Distance to the site's neighbours and change in volume per atom for zinc-doped crystals

The table lists the distance to the site's neighbours and change in volume per atom of 14 zinc-doped crystals, calculated with PBEsol in the unnamed code.

```json
[
  {"crystal": "CoPtO2", "crystal structure": "R-3m", "defect": "Zn-doped, cell of 28 atoms", "mean distance to neighbours (Å)": 1.995, "change in volume (%)": 1.50},
  {"crystal": "Al4Bi2O9", "crystal structure": "Pbam", "defect": "Zn-doped, cell of 30 atoms", "mean distance to neighbours (Å)": 2.047, "change in volume (%)": 1.91},
  {"crystal": "ScGaCu2O4", "crystal structure": "P-3m1", "defect": "Zn-doped, cell of 32 atoms", "mean distance to neighbours (Å)": 2.114, "change in volume (%)": 0.75},
  {"crystal": "LiNbO3", "crystal structure": "R3c", "defect": "Zn-doped, cell of 40 atoms", "mean distance to neighbours (Å)": 2.152, "change in volume (%)": 0.75},
  {"crystal": "GaAgSe2", "crystal structure": "I-42d", "defect": "Zn-doped, cell of 40 atoms", "mean distance to neighbours (Å)": 2.430, "change in volume (%)": -0.35},
  {"crystal": "ThRhSi3", "crystal structure": "I4mm", "defect": "Zn-doped, cell of 25 atoms", "mean distance to neighbours (Å)": 2.522, "change in volume (%)": 0.46},
  {"crystal": "CdAg2GeTe2Se2", "crystal structure": "C2", "defect": "Zn-doped, cell of 32 atoms", "mean distance to neighbours (Å)": 2.559, "change in volume (%)": 0.13},
  {"crystal": "GaInSb2", "crystal structure": "P3m1", "defect": "Zn-doped, cell of 36 atoms", "mean distance to neighbours (Å)": 2.608, "change in volume (%)": -1.56},
  {"crystal": "GaCuHg2Te4", "crystal structure": "I-4", "defect": "Zn-doped, cell of 40 atoms", "mean distance to neighbours (Å)": 2.637, "change in volume (%)": 1.19},
  {"crystal": "AlPt", "crystal structure": "P2_13", "defect": "Zn-doped, cell of 32 atoms", "mean distance to neighbours (Å)": 2.686, "change in volume (%)": 0.40},
  {"crystal": "CuPd7", "crystal structure": "Fm-3m", "defect": "Zn-doped, cell of 32 atoms", "mean distance to neighbours (Å)": 2.727, "change in volume (%)": 0.27},
  {"crystal": "CaPd5Se", "crystal structure": "P4/mmm", "defect": "Zn-doped, cell of 28 atoms", "mean distance to neighbours (Å)": 2.784, "change in volume (%)": -2.08},
  {"crystal": "Ag2Au7", "crystal structure": "P-31m", "defect": "Zn-doped, cell of 27 atoms", "mean distance to neighbours (Å)": 2.841, "change in volume (%)": -0.50},
  {"crystal": "InSn", "crystal structure": "CsCl type", "defect": "Zn-doped, cell of 32 atoms", "mean distance to neighbours (Å)": 2.989, "change in volume (%)": -0.90}
]
```

Crystals with a larger change in volume per atom mostly have a smaller distance to the site's neighbours. An exception appears with Zn-doped GaCuHg2Te4, whose change in volume per atom of 1.19 % exceeds that of Zn-doped GaAgSe2 (-0.35 %). Its distance to the site's neighbours, 2.637 Å, is nevertheless larger than that of Zn-doped GaAgSe2, 2.430 Å. Across the table the change in volume per atom ranges from -2.08 % for Zn-doped CaPd5Se to 1.91 % for Zn-doped Al4Bi2O9.